# The maximum atomic spin moments of crystals that contain zirconium

The table below gives the maximum atomic spin moments of 12 crystals that contain zirconium, calculated with r2SCAN in the unnamed code. The geometries were taken from an earlier relaxation with PBE. Mean atomic masses are taken from the formulae and do not come from the calculations.

| crystal | structure | mean atomic mass (u) | max. spin moment of an atom (μB) |
|---|---|---|---|
| Zr3Mn3Bi2 | R32 | 107 | 3.6 |
| Zr6MnTe2 | P-62m | 95 | 2.5 |
| Zr2TiSe6 | Immm | 78 | 0.7 |
| ZrTi3W4Si8 | Pm | 75 | 0.3 |
| Zr5Mn5Si6 | P31m | 56 | 3.5 |
| Ce2ZrNiO6 | Fm-3m | 53 | 1.6 |
| ZrHfMo2O8 | P2/m | 49 | 1.3 |
| ZrNbVN3 | I4mm | 46 | 1.5 |
| ZrCo2WO8 | Amm2 | 43 | 2.8 |
| ZrFe2WO8 | Amm2 | 43 | 3.7 |
| Zr11VO24 | Pmm2 | 40 | 0.8 |
| ZrTi3CrN5 | I4mm | 36 | 2.3 |

Within this set of crystals, the maximum atomic spin moment cannot be read off from the mean atomic mass. Of the crystals listed, 3 contain manganese. Their mean maximum atomic spin moment is 3.2 μB, compared with 1.7 μB for the others. At 3.7 μB, the maximum atomic spin moment of ZrFe2WO8 is the largest in the table. The maximum atomic spin moment of ZrTi3W4Si8, at 0.3 μB, is the smallest.